### A table of surface energy and mean nearest-neighbour distance for films with (010) faces that contain arsenic

In the table that follows, each of 12 films with (010) faces that contain arsenic is listed with its surface energy and mean nearest-neighbour distance, as calculated in UPET with PET-MAD-S 1.6.

```
crystal            crystal structure    film  surface energy (J/m²)  mean nearest-neighbour distance (Å)
B2AsN(010)                      C2/m   3.9 Å                    1.3                                 1.54
Al2GaAsP2(010)                  Imm2  17.8 Å                    1.0                                 2.37
TiAs2(010)                      Pnnm   9.8 Å                    0.9                                 2.54
AlGa4InAs2P4(010)                 Cm  11.9 Å                    0.8                                 2.38
AlGaInAs3(010)                  Imm2   6.2 Å                    0.7                                 2.49
Ga3SbAsP(010)                     Cm   4.1 Å                    0.5                                 2.38
GaIn2As2P(010)                    Cm   4.2 Å                    0.5                                 2.42
In2SbAs(010)                      Cm  20.1 Å                    0.5                                 2.68
In3Sb2As(010)                   Imm2  20.3 Å                    0.4                                 2.71
Ga3Bi2As(010)                   Imm2   6.5 Å                    0.4                                 2.57
Na4VSbAs4(010)                  I222   7.0 Å                    0.4                                 2.60
SbAsTe2S(010)                   C2/m   6.1 Å                    0.3                                 2.55
```

The mean nearest-neighbour distance is largest for In3Sb2As(010), at 2.71 Å, and smallest for B2AsN(010), at 1.54 Å. There is a general tendency for the mean nearest-neighbour distance to be smaller in crystals whose surface energy is higher, even if not every pair follows it.

A case that runs against it is TiAs2(010), whose surface energy of 0.9 J/m² exceeds the 0.5 J/m² of Ga3SbAsP(010), while its mean nearest-neighbour distance of 2.54 Å is larger than the value for Ga3SbAsP(010), 2.38 Å. The same kind of reversal occurs for In2SbAs(010) relative to SbAsTe2S(010). Here In2SbAs(010) is the crystal with the higher surface energy, 0.5 J/m² as opposed to 0.3 J/m², while its mean nearest-neighbour distance turns out to be larger than that of SbAsTe2S(010) (2.68 Å against 2.55 Å).